The table below lists the effective electron mass, volume per atom, formation energy and band gap of 10 crystals that contain oxygen. All values were calculated with PBEsol in VASP 6.6.1.

```
crystal        structure  electron mass (mₑ)  volume per atom (Å³)  formation energy (eV/atom)  band gap (eV)
Ca2PbO4             Pbam                 0.4                  13.7                       −2.29           1.54
ScAl2BiO6            R32                 0.5                  10.1                       −2.71           2.44
BaSc2ZrO6         Pmc2_1                 1.4                  12.6                       −3.39           3.23
Hf3SiO8             Immm                 0.8                  11.2                       −3.33           2.68
Sc2AlInSi4O14         C2                 0.7                  11.1                       −2.95           4.01
CuCNO             P6_3mc                 0.6                  11.9                       −0.12           1.35
NbZn2AsO7           C2/m                 0.5                  12.7                       −1.81           2.94
LuGaO3               R3m                 0.2                  12.7                       −2.38           1.33
Ga2CuAgO4          P-6m2                 0.4                  11.4                       −1.37           0.43
La3YO6                Pm                 1.2                  15.3                       −3.54           3.75
```

Of all the crystals in the table, BaSc2ZrO6 has the largest effective electron mass, 1.4 mₑ, and LuGaO3 has the smallest, 0.2 mₑ. There is a tendency here: a larger effective electron mass usually goes along with a larger band gap. BaSc2ZrO6 and Sc2AlInSi4O14 go against this. With 1.4 mₑ, BaSc2ZrO6 has the larger effective electron mass (for Sc2AlInSi4O14 it is 0.7 mₑ), but the band gap of BaSc2ZrO6, 3.23 eV, is smaller than that of Sc2AlInSi4O14, 4.01 eV. One thing to know about PBEsol: its band gaps are usually too small compared with measurements.